# Comparing defect formation energy and maximum gap near the Fermi level across point defects in crystals that contain oxygen

In this section we compare 13 point defects in crystals that contain oxygen. With PBEsol in VASP, we calculate their defect formation energy and maximum gap near the Fermi level, which the table lists.

| crystal | crystal structure | defect | defect formation energy (eV) | max. gap near the Fermi level (eV) |
|---|---|---|---|---|
| Be5SO4 | R3m | Be vacancy (site 1 of 5), cell of 39 atoms | 3.7 | 1.38 |
| HfTiO4 | Pmc2_1 | Ti-on-Hf antisite, cell of 24 atoms | 1.0 | 2.67 |
| ZrHf3O8 | Amm2 | Hf vacancy (site 1 of 2), cell of 23 atoms | 17.2 | 3.34 |
| CdAs2O6 | P-31m | As interstitial, cell of 28 atoms | 5.1 | 1.27 |
| NaLiY2O4 | P2_1 | Na-on-Y antisite (site 2 of 2), cell of 32 atoms | 9.0 | 4.28 |
| ScZnAlO4 | R3m | O vacancy (next to 1 Al and 3 Sc), −3% biaxial strain in the (0001) plane, cell of 27 atoms | 6.8 | 1.87 |
| Si2GeO6 | C2 | O vacancy (site 2 of 3), cell of 35 atoms | 5.4 | 4.27 |
| Mg3B2O6 | Pnnm | B vacancy, cell of 43 atoms | 10.6 | 3.86 |
| ScFeO3 | R32 | O vacancy (next to 2 Fe and 2 Sc), cell of 39 atoms | 4.3 | 0.60 |
| WMoO6 | P4mm | W-on-Mo antisite, cell of 32 atoms | -0.8 | 0.24 |
| Y2Hf2O7 | C2/m | O vacancy (4-fold site), cell of 32 atoms | 6.7 | 2.59 |
| Na4SnO4 | P-1 | Cu interstitial, cell of 37 atoms | 2.4 | 1.33 |
| Ti2AlCuO6 | R3 | Al vacancy, cell of 39 atoms | 6.5 | 1.54 |

The maximum gap near the Fermi level ranges from 0.24 eV for the W-on-Mo antisite in WMoO6 up to 4.28 eV for the Na-on-Y antisite in NaLiY2O4. Crystals with a higher defect formation energy tend to have a larger maximum gap near the Fermi level as well. Compared with the Ti-on-Hf antisite in HfTiO4, the As interstitial in CdAs2O6 goes against the trend. It has a higher defect formation energy, 5.1 eV instead of 1.0 eV, and still its maximum gap near the Fermi level of 1.27 eV is smaller than the 2.67 eV of the Ti-on-Hf antisite in HfTiO4. The defects are neutral, and their energies are for atoms exchanged with the pure elements.